### Ionisation energy, band gap and electron affinity of sheets that contain sulfur

For 9 sheets that contain sulfur, the ionisation energy, band gap and electron affinity given here were computed at the LDA level using SIESTA. All calculations start from structures relaxed with PBE+D3(BJ).

| crystal | form | ionisation energy (eV) | band gap (eV) | electron affinity (eV) |
|---|---|---|---|---|
| MgAu2SiS4 | 2 layers | 5.614 | 1.8 | 3.82 |
| Al2SeS | turned 180°, Se over S | 5.790 | 1.7 | 4.10 |
| Mo2SeS3 | single layer | 5.966 | 1.7 | 4.25 |
| Pd3P2S8 | single layer | 6.431 | 1.8 | 4.64 |
| InS | 2 layers | 6.249 | 1.3 | 4.97 |
| ZrHf4S10 | single layer | 6.410 | 1.0 | 5.42 |
| SnS2 | single layer | 6.847 | 1.4 | 5.45 |
| ZrS2 | single layer | 6.444 | 0.9 | 5.50 |
| Re3S4Cl | 2 layers | 6.834 | 1.3 | 5.53 |

There is a general tendency for the band gap to decrease as the electron affinity increases, with some departures from it. The trend does not hold for Pd3P2S8 and Al2SeS. Although the electron affinity of Pd3P2S8 is larger (4.64 eV compared with 4.10 eV), its band gap of 1.8 eV is larger than the 1.7 eV of Al2SeS. ZrS2 and Re3S4Cl have nearly the same electron affinity (5.50 eV and 5.53 eV) but clearly different band gaps (0.9 eV and 1.3 eV).